**Results for crystals that contain yttrium: Poisson's ratio and Debye temperature**

Using UPET with PET-OMat-S, I calculated the Poisson's ratio and Debye temperature of 9 crystals that contain yttrium, and these are the values.

```
crystal    structure  Poisson's ratio  elastic Debye temperature (K)
CaY2TeSe3         Pm           0.2331                            246
LaYAl2Si2       Imm2           0.2458                            399
YZn        CsCl type           0.2523                            282
Li2Y2MgSn      P-6m2           0.2650                            276
Y2Ni2SiTe        R3m           0.2669                            336
YAl2InN4          Pm           0.2977                            510
YMg            P-6m2           0.3132                            236
Y3Al5N8           Cm           0.3338                            514
Na3CaYS4       P-43m           0.3348                            282
```

In this table I see no clear relation between the Debye temperature and the Poisson's ratio. The Poisson's ratio ranges from 0.2331 for CaY2TeSe3 to 0.3348 for Na3CaYS4.